Volume per atom and density in a set of crystals that contain nickel

The table covers 10 crystals that contain nickel. Its columns give the volume per atom and density, computed with SevenNet-0 in SevenNet 0.13.0. One column is different: the mean atomic mass is taken from the formula, not from the calculations.

| crystal | structure | volume per atom (Å³) | mean atomic mass (u) | density (g/cm³) |
|---|---|---|---|---|
| Ce2InNi2 | P4/mbm | 20.52 | 102 | 8.295 |
| Ni2RhIrMo12 | Fm-3 | 15.30 | 98 | 10.609 |
| NiRh | R-3m | 12.75 | 81 | 10.527 |
| MnFe3NiPt | P4mm | 12.14 | 79 | 10.859 |
| NiPdSiGe | P2_1/m | 14.47 | 66 | 7.627 |
| NbNi4 | I4/m | 12.02 | 66 | 9.057 |
| Ni4N | P-43m | 10.80 | 50 | 7.653 |
| ZnNi4O5 | Immm | 9.59 | 38 | 6.585 |
| Al4Ni | R-3m | 14.93 | 33 | 3.705 |
| MgNi2O4 | I4_1/a | 10.26 | 29 | 4.756 |

Here mean atomic mass and volume per atom mostly rise together. A higher mean atomic mass usually comes with a larger volume per atom. NbNi4 is an exception. Its mean atomic mass is higher than that of Al4Ni (66 u against 33 u). Yet its volume per atom is smaller: 12.02 Å³ against 14.93 Å³.